### Density and lattice parameter a for a set of crystals with the cubic Laves structure

The following values of the density and lattice parameter a refer to 10 crystals with the cubic Laves structure and were obtained from PET-OMAD-S calculations performed with UPET. Unlike the other columns, the mean atomic mass is obtained from the formula alone and not from the calculations.

| crystal | density (g/cm³) | mean atomic mass (u) | a (Å) |
|---|---|---|---|
| YIr2 | 14.96 | 157.8 | 7.49 |
| HfCo2 | 12.69 | 98.8 | 6.77 |
| Ru2Mo | 11.36 | 99.4 | 7.04 |
| CsBi2 | 8.23 | 183.6 | 9.62 |
| NbCr2 | 8.06 | 65.6 | 6.87 |
| RbBi2 | 7.76 | 167.8 | 9.52 |
| ZrCr2 | 7.40 | 65.1 | 7.05 |
| NaBi2 | 7.37 | 147.0 | 9.26 |
| KBi2 | 7.22 | 152.4 | 9.44 |
| ScGa2 | 6.01 | 61.5 | 7.42 |

Among the crystals listed, CsBi2 has the largest lattice parameter a, at 9.62 Å, and HfCo2 the smallest, at 6.77 Å. The lattice parameter a and the mean atomic mass tend to increase together: where the lattice parameter a is larger, the mean atomic mass is mostly higher too. One departure from this pattern concerns ScGa2 and HfCo2. The lattice parameter a of ScGa2 is larger (7.42 Å against 6.77 Å), while its mean atomic mass is lower (61.5 u against 98.8 u).